**The formation energies of crystals of space group Pmmn**

In this example, Quantum ESPRESSO and PBEsol were used to calculate the formation energies for 11 crystals of space group Pmmn, and the results are collected in the table below. Unlike the other columns, the mean atomic mass comes from the formula alone, not from the calculations.

<table>
<tr><th>crystal</th><th>formation energy (eV/atom)</th><th>mean atomic mass (u)</th></tr>
<tr><td>CrAl2N3</td><td>-1.05</td><td>24.66</td></tr>
<tr><td>NiSi</td><td>-0.53</td><td>43.39</td></tr>
<tr><td>BaFe2S2O</td><td>-1.19</td><td>54.86</td></tr>
<tr><td>HfTiN2</td><td>-1.93</td><td>63.59</td></tr>
<tr><td>SnPbOF2</td><td>-1.88</td><td>75.98</td></tr>
<tr><td>ZrWGe2</td><td>-0.16</td><td>105.08</td></tr>
<tr><td>Ag3Sn</td><td>-0.06</td><td>110.58</td></tr>
<tr><td>Ag3Sb</td><td>0.02</td><td>111.34</td></tr>
<tr><td>Hg2TeS</td><td>-0.05</td><td>140.21</td></tr>
<tr><td>InPtSn</td><td>-0.50</td><td>142.87</td></tr>
<tr><td>InAu3</td><td>-0.14</td><td>176.43</td></tr>
</table>

The highest formation energy belongs to Ag3Sb, at 0.02 eV/atom. At the other end sits HfTiN2, whose formation energy of -1.93 eV/atom is the lowest in the table. Next, compare formation energy and mean atomic mass. In this table, a higher formation energy usually goes along with a higher mean atomic mass. Looking closely, CrAl2N3 and HfTiN2 do not fit the pattern. The formation energy is -1.05 eV/atom for CrAl2N3 and -1.93 eV/atom for HfTiN2, while the mean atomic mass is 24.66 u for CrAl2N3 and 63.59 u for HfTiN2, so the mean atomic mass of CrAl2N3 is lower. A second exception appears when we compare NiSi with SnPbOF2. Of the two, NiSi has the higher formation energy (-0.53 eV/atom against -1.88 eV/atom), yet its mean atomic mass is lower than that of SnPbOF2 (43.39 u against 75.98 u).